The lattice parameter b, formation energy and lattice parameter a shown below were not measured but calculated, with revPBE in SIESTA, for 6 crystals of space group C222. The values of mean atomic mass are not outcomes of the calculations but follow from the formula of each crystal.

\begin{tabular}{lrrrr}
\hline
crystal & b (Å) & formation energy (eV/atom) & mean atomic mass (u) & a (Å) \\
\hline
AuPdSn8 & 11.94 & -0.103 & 125.31 & 6.719 \\
AgPdSn8 & 12.00 & -0.054 & 116.40 & 6.739 \\
CuPdSn8 & 11.95 & -0.051 & 111.96 & 6.599 \\
HfNb2O6 & 10.71 & -2.520 & 51.14 & 5.913 \\
Si2GeO6 & 9.12 & -2.152 & 24.98 & 5.200 \\
Ti2GeO6 & 9.79 & -2.459 & 29.37 & 5.720 \\
\hline
\end{tabular}

The lattice parameter a and the lattice parameter b generally go up together here: where the lattice parameter a is larger, the lattice parameter b is usually larger too. Not every pair follows the trend, however. AuPdSn8 has a larger lattice parameter a than CuPdSn8, with 6.719 Å compared with 6.599 Å, but its lattice parameter b of 11.94 Å is smaller than the 11.95 Å of CuPdSn8.